I have now computed mean nearest-neighbour distance, minimum optical phonon frequency and maximum zone-centre phonon frequency without LO shift for 11 crystals of space group R32 with SevenNet-l3i5, running SevenNet 0.13.0, and the results are collected in the following table.

| crystal | mean nearest-neighbour distance (Å) | min. optical phonon at Γ (cm⁻¹) | max. phonon at Γ, no LO shift (cm⁻¹) |
|---|---|---|---|
| Mg3S2 | 2.656 | -64 | 250.31 |
| BaLaSn2O6 | 2.231 | -118 | 441.20 |
| SrLaSn2O6 | 2.207 | -95 | 439.93 |
| ScInO3 | 2.119 | 149 | 587.90 |
| LaTi2BiO6 | 2.100 | -51 | 598.60 |
| CaSc2ZrO6 | 2.053 | -229 | 685.20 |
| CeAl2PbO6 | 2.018 | -104 | 701.53 |
| LaLuAl2O6 | 1.991 | -122 | 725.26 |
| ZrAl2PbO6 | 1.988 | -228 | 739.84 |
| HgSiO3 | 1.919 | -89 | 774.93 |
| AlGaO3 | 1.911 | 176 | 684.52 |

Of the crystals in the table, Mg3S2 has the largest mean nearest-neighbour distance (2.656 Å) and AlGaO3 the smallest mean nearest-neighbour distance (1.911 Å). As far as I can see, the mean nearest-neighbour distance tends to run against the maximum zone-centre phonon frequency without LO shift: where the maximum zone-centre phonon frequency without LO shift is higher, the mean nearest-neighbour distance is usually smaller. The trend fails for LaLuAl2O6 and AlGaO3. LaLuAl2O6 leads in maximum zone-centre phonon frequency without LO shift, 725.26 cm⁻¹ to 684.52 cm⁻¹, and yet its mean nearest-neighbour distance of 1.991 Å is larger than the 1.911 Å of AlGaO3.

Where a frequency in the phonon table is negative, it is really an imaginary frequency, and I read it as a sign that the structure is not stable in this form.